We calculate the elastic constant C11, formation energy and elastic constant C44 of 15 crystals of four elements with PET-OMat-S, running UPET 0.3.1, and collect the results in this table. The formula alone fixes the mean atomic mass, so this column is not a calculated result.

| crystal | structure | C11 (GPa) | mean atomic mass (u) | formation energy (eV/atom) | C44 (GPa) |
|---|---|---|---|---|---|
| K3BaSe2I | P4/mmm | 40.85 | 77.1 | -1.358 | 3 |
| Y3ZnTlAs4 | P-43m | 52.21 | 92.9 | -0.765 | 4 |
| Mg4Zn3CdTe8 | R3m | 58.68 | 89.2 | -0.662 | 12 |
| La2Ga5In5Co | I-4m2 | 78.71 | 96.9 | -0.279 | 1 |
| CuIrSbAs | P3m1 | 128.25 | 113.1 | -0.074 | 1 |
| Sc2Mn2N3Cl3 | P-6m2 | 142.40 | 34.8 | -0.921 | 13 |
| In2FeCu4W | R-3m | 201.24 | 90.4 | 0.362 | 24 |
| GaCo3SnS2 | R-3m | 207.22 | 61.3 | -0.371 | 55 |
| TiNbAl2Co4 | P-4m2 | 207.44 | 53.8 | -0.297 | 74 |
| Al4CoNiPt2 | I4mm | 232.99 | 77.0 | -0.789 | 90 |
| ScV2BrN2 | P-6m2 | 241.88 | 42.5 | -0.961 | 63 |
| MnFeCoNi9 | P4mm | 248.81 | 58.2 | -0.065 | 131 |
| MnCo2RuGe2 | P-3m1 | 309.67 | 69.9 | -0.223 | 74 |
| ZrCr3CN3 | P3m1 | 376.39 | 37.7 | -0.440 | 155 |
| Mn2FeSiC | P4/mmm | 431.88 | 41.2 | -0.149 | 68 |

K3BaSe2I shows the lowest elastic constant C11 (40.85 GPa), while Mn2FeSiC shows the highest (431.88 GPa). A higher elastic constant C44 generally goes with a higher elastic constant C11 in this table. The tendency does not hold for Al4CoNiPt2 and Mn2FeSiC. Although Al4CoNiPt2 has a higher elastic constant C44 (90 GPa, against 68 GPa for Mn2FeSiC), its elastic constant C11 of 232.99 GPa is lower than the 431.88 GPa of Mn2FeSiC. For the 3 crystals that contain iron, the elastic constant C11 averages 293.98 GPa, compared with 173.06 GPa for the rest.